## Maximum atomic spin moment and density of states near the Fermi level across a set of point defects in crystals that contain aluminium

Using the unnamed code with HSE06, I calculated the maximum atomic spin moment and density of states near the Fermi level of 8 point defects in crystals that contain aluminium, as listed below. I used structures that had been relaxed beforehand with r2SCAN.

```
crystal,crystal structure,defect,max. spin moment of an atom (μB),DOS within 0.4 eV of the Fermi level (states/eV per atom)
Ti3NbAl2N2,P3m1,"Mn-doped, cell of 32 atoms",3.865,0.31
Sr2AlMoO6,Fm-3m,"O vacancy, cell of 39 atoms",1.311,0.02
TiAlCu2,Heusler,"V-doped, cell of 32 atoms",2.429,0.28
NbAlCo2,Heusler,"H interstitial, cell of 33 atoms",1.458,0.18
TaAlCo2,Heusler,"far pair of Ir dopants, cell of 32 atoms",1.501,0.13
Al2NiO4,spinel,"Zn-doped, cell of 56 atoms",1.907,0.05
Mn3Al10,P6_3/mmc,"far pair of Ga dopants, cell of 26 atoms",3.159,0.32
Al6Co3NiRu2,Pmmm,"Ni-on-Al antisite (next to 6 Al, 4 Co, 2 Ni and 2 Ru), cell of 24 atoms",1.355,0.28
```

Crystals with a higher density of states near the Fermi level mostly had a larger maximum atomic spin moment as well. One exception was the Ni-on-Al antisite in Al6Co3NiRu2: its density of states near the Fermi level was higher than that of Zn-doped Al2NiO4 (0.28 states/eV per atom against 0.05 states/eV per atom), yet its maximum atomic spin moment was smaller (1.355 μB against 1.907 μB).